Band gap, formation energy and effective electron mass for a set of crystals of space group Cm

The entries in the table are the band gap, formation energy and effective electron mass of 12 crystals of space group Cm, computed with PBEsol in Quantum ESPRESSO 7.5.

| crystal | band gap (eV) | formation energy (eV/atom) | electron mass (mₑ) |
|---|---|---|---|
| Sc2HfSiO7 | 4.57 | −3.3708 | 2.238 |
| YScAl4N6 | 2.55 | −1.5588 | 0.762 |
| AlInBN3 | 1.72 | −0.6866 | 0.311 |
| Tl3AsSeS2 | 0.73 | −0.2810 | 0.269 |
| Al5Ga3N8 | 3.20 | −1.1594 | 0.262 |
| Y3AlGa2N6 | 1.60 | −1.1194 | 0.248 |
| Ga2InP3 | 1.05 | −0.3213 | 0.180 |
| AlGa4InN6 | 1.40 | −0.6259 | 0.166 |
| Ga4P3F3 | 1.92 | −1.2045 | 0.162 |
| Mg2Zn2Te3S | 1.06 | −0.6838 | 0.161 |
| Mg3CdTe4 | 1.75 | −0.7064 | 0.150 |
| Zn5CdTe2S4 | 0.68 | −0.6073 | 0.119 |

The band gap and the formation energy run roughly against each other: a larger band gap usually comes with a lower formation energy. AlInBN3 and Y3AlGa2N6 show that the rule can fail. The band gap is larger for AlInBN3 (1.72 eV) than for Y3AlGa2N6 (1.60 eV), whereas the formation energy is higher for AlInBN3 (−0.6866 eV/atom) than for Y3AlGa2N6 (−1.1194 eV/atom). Of the crystals listed, Tl3AsSeS2 has the highest formation energy, −0.2810 eV/atom, and Sc2HfSiO7 the lowest, −3.3708 eV/atom.